All values in the table come from Stillinger-Weber calculations in LAMMPS, and they cover the density, transverse speed of sound and minimum optical phonon frequency of 14 crystals that contain selenium.

| crystal | structure | density (g/cm³) | transverse speed of sound (km/s) | min. optical phonon at Γ (cm⁻¹) |
|---|---|---|---|---|
| Zn2Cd2SeS3 | Pmm2 | 4.80 | 2.6 | 71.09 |
| Cd2SeS | P-4m2 | 5.32 | 2.6 | 118.11 |
| Cd5Se4S | R3m | 5.58 | 2.4 | 42.43 |
| Zn7Se6S | Imm2 | 5.11 | 2.4 | 49.35 |
| Cd6TeSe3S2 | P3m1 | 5.52 | 2.4 | 34.01 |
| Cd4HgTe4Se | Imm2 | 6.30 | 1.8 | 42.72 |
| Cd5Hg2Te6Se | Imm2 | 6.51 | 1.7 | 29.87 |
| ZnHg3TeSe2S | Amm2 | 7.56 | 1.6 | 43.97 |
| Cd3Hg3Te5Se | P3m1 | 6.99 | 1.6 | 21.69 |
| Hg4Se3S | P3m1 | 8.13 | 1.6 | 32.07 |
| Zn2Hg3Te4Se | Imm2 | 7.23 | 1.5 | 36.00 |
| Hg4TeSe2S | P-42m | 8.12 | 1.5 | 58.56 |
| Hg4Te2SeS | R3m | 8.11 | 1.4 | 28.39 |
| Hg8Te7Se | Pmm2 | 8.11 | 1.4 | 35.97 |

Crystals with a higher transverse speed of sound mostly have a lower density, though not in every case. Hg4Se3S and Zn2Hg3Te4Se go the other way. The transverse speed of sound is 1.6 km/s for Hg4Se3S and 1.5 km/s for Zn2Hg3Te4Se, so higher for Hg4Se3S, but the density of Hg4Se3S is higher, 8.13 g/cm³ against 7.23 g/cm³. The 9 crystals that contain mercury have a mean density of 7.45 g/cm³, and the others one of 5.27 g/cm³. The highest density belongs to Hg4Se3S (8.13 g/cm³), while Zn2Cd2SeS3 has the lowest (4.80 g/cm³). These results don't settle which of the crystals can be made. A few of them exist only on paper.